The table lists the band gap, electron affinity and ionisation energy of 8 single layers, all calculated with WC in Quantum ESPRESSO. Before these calculations, the crystal structures had been relaxed with r2SCAN.

| crystal | band gap (eV) | electron affinity (eV) | ionisation energy (eV) |
|---|---|---|---|
| ZnBr2 | 3.43 | 3.6 | 7.008 |
| WMoTe3S | 1.02 | 3.9 | 4.922 |
| PbBi2Te4 | 0.95 | 4.5 | 5.436 |
| CdBi2Te4 | 0.76 | 4.5 | 5.271 |
| MnBi2Te4 | 0.71 | 4.1 | 4.853 |
| BiSbTe3 | 0.68 | 4.5 | 5.161 |
| Ge2Bi2S5 | 0.66 | 5.2 | 5.829 |
| In2Ge2S5 | 0.65 | 5.3 | 5.917 |

ZnBr2 has the largest band gap in the table, 3.43 eV, and In2Ge2S5 the smallest, 0.65 eV. The electron affinity and the band gap mostly move in opposite directions in this table. PbBi2Te4 and MnBi2Te4 run against this trend: PbBi2Te4 has the larger electron affinity (4.5 eV against 4.1 eV), yet its band gap is larger, 0.95 eV against 0.71 eV.